Crystals of four elements: net spin moment per atom, band gap on the k-point mesh and volume per atom

The table below lists the net spin moment per atom, band gap on the k-point mesh and volume per atom of 10 crystals of four elements, calculated with PBE+U in VASP. A gap below 0.1 eV counts as zero. The mean atomic mass column does not come from the calculations but from the chemical formula. One limitation is that calculations of this kind can't tell whether all these crystals can be made. Some of them have only been described on paper.

```
crystal      structure  net moment per atom (μB)  mean atomic mass (u)  gap on the k-point mesh (eV)  volume per atom (Å³)
Na2ScMnF7         Ima2                       0.0                  25.4                           3.6                  14.7
LiNi3O2F6       P2_1/c                       0.6                  27.4                           0.0                  10.7
Na3LiMn8O16         Pm                       1.0                  27.5                           0.5                  10.5
K4Fe2NiO6         C2/m                       0.0                  32.5                           2.2                  17.5
AlGaCo2O5     P6_3/mmc                       0.0                  32.7                           1.2                  11.0
SrInFeF7          C2/c                       0.4                  39.1                           2.3                  14.1
K2V2In2O7           P1                       0.3                  40.1                           0.8                  14.5
Cs4Co3NiF12      Im-3m                       0.1                  49.8                           3.3                  15.6
Cs2VO3F           Pnma                       0.0                  54.8                           3.8                  23.7
Ba2GdWO6        I4/mmm                       0.0                  71.2                           1.5                  15.8
```

On the whole, the volume per atom tends to be smaller where the net spin moment per atom is larger. Compare Cs4Co3NiF12 and AlGaCo2O5: the net spin moment per atom is larger for Cs4Co3NiF12 (0.1 μB, against 0.0 μB), but the volume per atom is larger (15.6 Å³, against 11.0 Å³).